**Computed maximum gap near the Fermi level and maximum atomic spin moment across point defects in crystals that contain chlorine**

Below are the maximum gap near the Fermi level and maximum atomic spin moment for 8 point defects in crystals that contain chlorine, calculated with PBE+D3(BJ) as implemented in VASP. Before these calculations, all structures had been relaxed with PBEsol.

```
crystal,crystal structure,defect,max. gap near the Fermi level (eV),max. spin moment of an atom (μB)
K4NaCl5,C2/m,"K vacancy (site 2 of 2), cell of 29 atoms",5.264,0.10
LiCl,R-3m,"6.25% S, +1% biaxial strain in the (111) plane",5.127,0.46
Cs2BrCl,P4/mmm,"Te-doped, +1.2% biaxial strain in the (001) plane, cell of 32 atoms",3.451,0.41
Rb4HCl3,P4/mmm,"Se-doped, cell of 32 atoms",3.337,0.31
Cs6BrCl5,Cmmm,"Cl vacancy (site 1 of 3), cell of 23 atoms",3.711,0.01
CsCl,rock salt,"H interstitial, cell of 33 atoms",2.763,0.36
Cs4IClF2,P4/m,"Te-doped, cell of 32 atoms",2.762,0.42
Cs2AlAgCl6,Fm-3m,"Cs vacancy, cell of 39 atoms",2.207,0.11
```

There is no obvious connection between the maximum gap near the Fermi level and the maximum atomic spin moment across these crystals.